**Elastic constant C11, Poisson's ratio and elastic constant C12 for a set of crystals that contain rhenium**

We calculated the elastic constant C11, Poisson's ratio and elastic constant C12 of 15 crystals that contain rhenium. The method was MACE-MPA-0, and the program was MACE.

```
crystal            C11 (GPa)  Poisson's ratio  C12 (GPa)
ReWO6 (P4/mmm)         359.8             0.27        238
ReMo2O9 (P-3m1)        327.6             0.27        101
Sr2LiReO6 (Fm-3m)      136.5             0.28         72
Ni4Re (I4/m)           377.0             0.29        179
Mn2ReSnC (P4/mmm)      190.8             0.29         86
Sr2TiReO6 (Fm-3m)      295.3             0.31        108
Ca2LiReO6 (Fm-3m)      154.9             0.32         77
ScTaZnRe (F-43m)       233.6             0.33        140
V2Ga2CoRe3 (R3m)       404.0             0.34        203
LiRePb2O6 (Fm-3m)       99.4             0.35         69
YTaZnRe (F-43m)        192.0             0.37        123
ReWS6 (P4/m)           152.5             0.37         60
CrRe2 (P-3m1)          350.1             0.38        197
TiFeNiRe (P4mm)        201.6             0.38        185
HfTaZnRe (F-43m)       195.2             0.39        162
```

In this table, the elastic constant C11 and the Poisson's ratio show no clear relation.